Computed transverse speed of sound, lattice parameter a, longitudinal speed of sound and effective hole mass across crystals with the zinc-blende structure

We report here the transverse speed of sound, lattice parameter a, longitudinal speed of sound and effective hole mass of 9 crystals with the zinc-blende structure. Each value comes from a GFN1-xTB calculation run in tblite.

| crystal | transverse speed of sound (km/s) | a (Å) | longitudinal speed of sound (km/s) | hole mass (mₑ) |
|---|---|---|---|---|
| AgBr | 1.07 | 6.325 | 3.02 | 1.138 |
| CuBr | 1.55 | 5.809 | 3.70 | 2.064 |
| CuI | 1.79 | 6.192 | 3.77 | 0.831 |
| CuCl | 1.79 | 5.508 | 4.41 | 2.407 |
| SiGe | 3.30 | 5.699 | 5.97 | 0.209 |
| GeC | 4.38 | 4.632 | 7.32 | 0.433 |
| BAs | 4.86 | 4.709 | 7.78 | 0.203 |
| BP | 6.82 | 4.575 | 10.88 | 0.238 |
| BN | 10.14 | 3.612 | 15.76 | 0.743 |

When the crystals are compared pairwise, the one with the higher transverse speed of sound mostly has the smaller effective hole mass. An exception is found in BN and SiGe. The transverse speed of sound is 10.14 km/s for BN and 3.30 km/s for SiGe, so BN has the higher transverse speed of sound, while its effective hole mass, 0.743 mₑ, is larger than that of SiGe, 0.209 mₑ. Averaged over the 3 crystals that contain copper, the effective hole mass is 1.767 mₑ. For the remaining crystals the average is 0.494 mₑ. Each step down the group in the series BN 0.743 mₑ, BP 0.238 mₑ, BAs 0.203 mₑ brings a lower value of the effective hole mass.